Comparing effective electron mass and band gap across crystals of 5 elements

We use VASP 6.6.1 with r2SCAN to calculate the effective electron mass and band gap of 8 crystals of 5 elements. The table shows the results. We first relax all structures with PBE and then carry out the calculations on them. The column for mean atomic mass needs no calculation, since the formula alone determines it. Calculations of this kind do not show whether all of these crystals can be made, and some of them exist only on paper.

| crystal | electron mass (mₑ) | band gap (eV) | mean atomic mass (u) |
|---|---|---|---|
| CdSiGeSnO7 (P1) | 0.309 | 2.703 | 40.3 |
| LuAlGaInO6 (Cm) | 0.316 | 2.790 | 48.2 |
| Na2AlInSi4O12 (C2) | 0.450 | 4.925 | 24.6 |
| BaCaLaAsO6 (F-43m) | 0.456 | 4.187 | 48.7 |
| CsRbP2H4O8 (Pm) | 0.495 | 5.618 | 25.8 |
| BaSrZrHfO6 (Pmmm) | 0.516 | 3.920 | 59.1 |
| CsRbScInF6 (F-43m) | 1.003 | 4.362 | 49.2 |
| NaLi2TiCuSe4 (P-42m) | 1.246 | 1.774 | 51.6 |

The mean atomic mass and the effective electron mass mostly rise together: a higher mean atomic mass usually comes with a larger effective electron mass. Compared with Na2AlInSi4O12, CdSiGeSnO7 goes against the trend. It has a higher mean atomic mass, 40.3 u instead of 24.6 u, and still its effective electron mass of 0.309 mₑ is smaller than the 0.450 mₑ of Na2AlInSi4O12.

The largest effective electron mass we find is that of NaLi2TiCuSe4, 1.246 mₑ, and the smallest effective electron mass is that of CdSiGeSnO7, 0.309 mₑ. The mean atomic mass is almost the same for BaCaLaAsO6 (48.7 u) and CsRbScInF6 (49.2 u). Their effective electron masses, 0.456 mₑ and 1.003 mₑ, are clearly different.